This table lists the Poisson's ratio, elastic constant C13 and shear modulus of 13 crystals of three elements, calculated with MACE-MPA-0+D3(BJ) in MACE 0.3.16.

| crystal | structure | Poisson's ratio | C13 (GPa) | shear modulus (GPa) |
|---|---|---|---|---|
| Si3As2O9 | P6_3/m | 0.1852 | 21.0 | 29 |
| ZrSiTe | P4/nmm | 0.2111 | 68.3 | 76 |
| CaMg2As2 | P-3m1 | 0.2345 | 30.8 | 38 |
| SnSiO4 | I-4 | 0.2419 | 20.4 | 15 |
| YIO | P4/nmm | 0.2426 | 11.1 | 19 |
| SrZrO3 | P4/mbm | 0.2502 | 95.5 | 90 |
| Ga2TeSe | P3m1 | 0.2503 | 14.4 | 19 |
| WMoS4 | P-6m2 | 0.2576 | 15.5 | 42 |
| AlInTe2 | P-6m2 | 0.2787 | 12.9 | 13 |
| ZnSnTe2 | R3m | 0.2994 | 12.5 | 13 |
| Zn3H4O5 | P-3m1 | 0.3162 | 20.6 | 28 |
| GaInO3 | R-3 | 0.3183 | 113.5 | 75 |
| Cd3H4O5 | P-3m1 | 0.3425 | 9.6 | 13 |

Of the crystals listed, GaInO3 has the highest elastic constant C13 (113.5 GPa) and Cd3H4O5 the lowest (9.6 GPa). Crystals with a higher elastic constant C13 tend to have a higher shear modulus as well, although the relation is not strict. The tendency does not hold for Si3As2O9 and WMoS4. Although the elastic constant C13 of Si3As2O9 is higher (21.0 GPa compared with 15.5 GPa), its shear modulus, 29 GPa, is lower than that of WMoS4, 42 GPa.